Listed below are the calculated density, lattice parameter a and minimum optical phonon frequency of 11 crystals with the Heusler structure. All values come from PET-OMAD-S calculations carried out in UPET 0.3.1.

\begin{tabular}{lrrr}
\hline
crystal & density (g/cm³) & a (Å) & min. optical phonon at Γ (cm⁻¹) \\
\hline
MgInAg2 & 8.034 & 6.6447 & 80.4 \\
ScInNi2 & 7.784 & 6.1840 & 118.2 \\
SrCaHg2 & 7.861 & 7.6455 & 49.6 \\
ScInPd2 & 9.085 & 6.4825 & 94.1 \\
TiGaAu2 & 13.088 & 6.3793 & 83.0 \\
ScAlPd2 & 7.549 & 6.3044 & 95.7 \\
ScGaPd2 & 8.731 & 6.2925 & 94.5 \\
Al2NiRu & 7.153 & 5.8329 & 214.8 \\
TiAlAu2 & 12.030 & 6.3729 & 78.5 \\
LiNi2Sn & 7.796 & 5.9161 & 153.9 \\
ScNi2Sn & 7.935 & 6.1734 & 108.6 \\
\hline
\end{tabular}

On the whole, a higher density goes together with a lower minimum optical phonon frequency in this table. One exception concerns ScInPd2 and SrCaHg2. The density is higher for ScInPd2 (9.085 g/cm³) than for SrCaHg2 (7.861 g/cm³), while the minimum optical phonon frequency of ScInPd2, at 94.1 cm⁻¹, is higher than that of SrCaHg2, at 49.6 cm⁻¹. The tendency is also not followed by LiNi2Sn relative to ScAlPd2. At 7.796 g/cm³, the density of LiNi2Sn is higher than that of ScAlPd2 (7.549 g/cm³), whereas the minimum optical phonon frequency of LiNi2Sn, at 153.9 cm⁻¹, is higher than that of ScAlPd2, at 95.7 cm⁻¹. For ScInNi2 and SrCaHg2, the density is nearly equal (7.784 g/cm³ and 7.861 g/cm³), while the minimum optical phonon frequency differs markedly (118.2 cm⁻¹ and 49.6 cm⁻¹).